### Crystals of space group P4/mmm: minimum direct gaps

The table below lists the minimum direct gaps of 7 crystals of space group P4/mmm, which we calculate with HSE06 in the unnamed code. A relaxation with PBEsol provides the crystal structures for these calculations. The column for mean atomic mass comes from the formula alone.

```
crystal	mean atomic mass (u)	minimum direct gap (eV)
LaBi2ClO4	82.04	2.652
LaSc2S4I	60.50	1.522
LaSc2S4Br	54.62	1.522
BaTi2PbO6	53.63	3.225
Ba3ZrTi2O9	49.53	3.384
BaHfAl2O6	46.58	4.078
K2TaNbO6	44.80	3.313
```

Compare LaSc2S4Br and BaTi2PbO6: almost equal in mean atomic mass (54.62 u, 53.63 u), they part clearly in minimum direct gap (1.522 eV, 3.225 eV). In most cases, a higher mean atomic mass goes together with a smaller minimum direct gap. The tendency does not hold for LaBi2ClO4 and LaSc2S4Br. With 82.04 u against 54.62 u, LaBi2ClO4 has the higher mean atomic mass, yet its minimum direct gap (2.652 eV) is larger than that of LaSc2S4Br (1.522 eV). On average, the minimum direct gap comes to 1.899 eV for the 3 crystals that contain lanthanum and to 3.500 eV for the rest.

Keep in mind that the calculations do not tell us which of these crystals can be made. Some of them exist only on paper.